## Computed minimum direct gaps of crystals that contain tin

Here we have 14 crystals that contain tin, and the table gives their minimum direct gaps as we calculate them with r2SCAN+rVV10 in VASP 6.6.1. We don't relax the structures in these runs. That step uses PBEsol, a different method, and happens first. The mean atomic mass in the table doesn't come from the calculations. We get it straight from the formula.

| crystal | minimum direct gap (eV) | mean atomic mass (u) |
|---|---|---|
| BaHf2SnO6 (Pmm2) | 3.586 | 70.9 |
| TiSnPb2O6 (Amm2) | 2.683 | 67.7 |
| HfSnO4 (R-3m) | 3.389 | 60.2 |
| ZrHf2SnO8 (C2/m) | 3.001 | 57.9 |
| Sr2HfSnO6 (I4/m) | 4.984 | 56.8 |
| HfSn3O8 (C2/m) | 2.631 | 55.2 |
| Ce2SnO6 (P-3m1) | 1.885 | 55.0 |
| WSnO5 (I4mm) | 2.805 | 54.6 |
| Ba2TiSnO6 (Pmm2) | 3.188 | 53.7 |
| ZnCdSnO4 (Pmc2_1) | 1.341 | 51.5 |
| GeSn3O8 (C2/m) | 1.622 | 46.4 |
| Si2SnPbO8 (Pmmm) | 1.426 | 42.5 |
| SiGe2SnO8 (Pmmm) | 2.282 | 35.0 |
| Si4SnC5 (I-4m2) | 1.540 | 29.1 |

The table shows a clear tendency. Crystals whose mean atomic mass is higher mostly have a minimum direct gap that is larger too. Take TiSnPb2O6 and Sr2HfSnO6. The mean atomic mass of TiSnPb2O6 is higher, 67.7 u against 56.8 u, but its minimum direct gap, 2.683 eV, is smaller than that of Sr2HfSnO6, 4.984 eV. HfSn3O8 and Ba2TiSnO6 break the pattern too: HfSn3O8 has the higher mean atomic mass (55.2 u against 53.7 u), yet its minimum direct gap is smaller, 2.631 eV against 3.188 eV.